# Volume per atom and shear modulus calculated for crystals of four elements

The 20 crystals of four elements in the table below were treated with SevenNet-0 in SevenNet, and their calculated volume per atom and shear modulus are listed.

| crystal | structure | volume per atom (Å³) | shear modulus (GPa) |
|---|---|---|---|
| GeSnTe2O2 | Cmmm | 21.4 | 24.25 |
| Hf2SiGeO8 | P2/m | 10.7 | 114.34 |
| ZrHfMo4N6 | P-3m1 | 10.8 | 109.70 |
| Hf3Co3SiGe2 | P-6 | 15.0 | 47.64 |
| Mg3CdTe2S2 | Cmm2 | 28.8 | 13.67 |
| HfNbSi2O8 | I-4 | 9.8 | 86.78 |
| Si2GeSnO8 | C2 | 16.3 | 23.84 |
| ZnCd2TeS2 | Imm2 | 27.2 | 13.60 |
| LaLu5Al2O12 | Cm | 12.9 | 59.68 |
| MnCo3Ni2Pt2 | C2/m | 12.4 | 63.85 |
| AlGaCdS4 | P2 | 23.5 | 19.66 |
| BaCaPt3O8 | R3m | 14.8 | 35.32 |
| ZnSnTeSe | R3m | 28.5 | 14.15 |
| CoPtSiGe | Pmc2_1 | 14.2 | 40.15 |
| Ga4Ge2SeS | I-4 | 23.7 | 10.73 |
| Mg5HgSe2S4 | P3m1 | 25.0 | 15.54 |
| TaNb2VN4 | P4/mmm | 10.5 | 33.51 |
| ZrHf2Si3O12 | P1 | 16.3 | 24.71 |
| CoNi2IrSi4 | Pm | 12.6 | 49.92 |
| Zr3HfNb2Zn6 | Cmm2 | 18.1 | 11.92 |

Mg3CdTe2S2 shows the largest volume per atom (28.8 Å³) and HfNbSi2O8 the smallest (9.8 Å³). In general, the shear modulus tends to be lower where the volume per atom is larger.

This tendency is not without exceptions. LaLu5Al2O12 has a larger volume per atom than TaNb2VN4 (12.9 Å³ against 10.5 Å³), yet its shear modulus is higher (59.68 GPa against 33.51 GPa). Hf2SiGeO8 and TaNb2VN4 are almost indistinguishable in volume per atom (10.7 Å³ against 10.5 Å³), yet their shear modulus differs substantially, being 114.34 GPa for Hf2SiGeO8 and 33.51 GPa for TaNb2VN4.